### Ionisation energy and band gap of films that contain aluminium

We start from a table of 7 films that contain aluminium. The columns give the ionisation energy and band gap, which were obtained from PBE+D3(BJ) calculations run in VASP. The structures used here were relaxed beforehand with PBEsol.

| crystal | crystal structure | film | ionisation energy (eV) | band gap (eV) |
|---|---|---|---|---|
| AlN(10-10) | wurtzite | 16.2 Å | 5.6 | 2.77 |
| Al2SbP(11-20) | P3m1 | 4.1 Å | 5.5 | 1.69 |
| AlGaInN3(010) | Cm | 9.7 Å | 5.4 | 1.21 |
| Al2GaSb2As(100) | Imm2 | 4.2 Å | 5.2 | 1.47 |
| Al2O3(0001) | R-3c | 8.7 Å | 6.7 | 4.82 |
| AlP(10-10) | wurtzite | 16.7 Å | 5.7 | 1.81 |
| Al4N3F3(100) | C2 | 16.2 Å | 4.8 | 1.68 |

In most rows, the ionisation energy is higher when the band gap is larger. This is a tendency rather than a strict rule. A departure from this is found for Al4N3F3(100) and AlGaInN3(010). Although the band gap of Al4N3F3(100) is larger (1.68 eV versus 1.21 eV), its ionisation energy is lower (4.8 eV versus 5.4 eV). Splitting the table helps here. The 3 crystals that contain nitrogen average 5.3 eV in ionisation energy, while the rest average 5.8 eV.